Scope: 8 crystals of space group R-3m. Quantities: transverse speed of sound and isotopically pure lattice thermal conductivity at 300 K. All were calculated with PET-OMat-S in UPET 0.3.1.

```
crystal    transverse speed of sound (km/s)  lattice thermal conductivity at 300 K, single isotopes (W/(m K))
AlCuO2                                  3.9                                                              47.8
Ba2PBr                                  1.9                                                               1.5
GaAlN2                                  5.2                                                              13.5
MgSnN2                                  4.2                                                              12.9
Mg2ZnCdO4                               3.6                                                               5.7
Mg3Zn2O5                                4.1                                                               7.1
MgGeN2                                  5.1                                                              17.3
NaInS2                                  2.6                                                               2.1
```

In most cases, a higher isotopically pure lattice thermal conductivity at 300 K goes with a higher transverse speed of sound. The trend fails for AlCuO2 and GaAlN2. Of the two, AlCuO2 has the higher isotopically pure lattice thermal conductivity at 300 K, at 47.8 W/(m K) against 13.5 W/(m K). Yet its transverse speed of sound of 3.9 km/s is lower than the 5.2 km/s of GaAlN2. The isotopically pure lattice thermal conductivity at 300 K ranges from 1.5 W/(m K) for Ba2PBr to 47.8 W/(m K) for AlCuO2.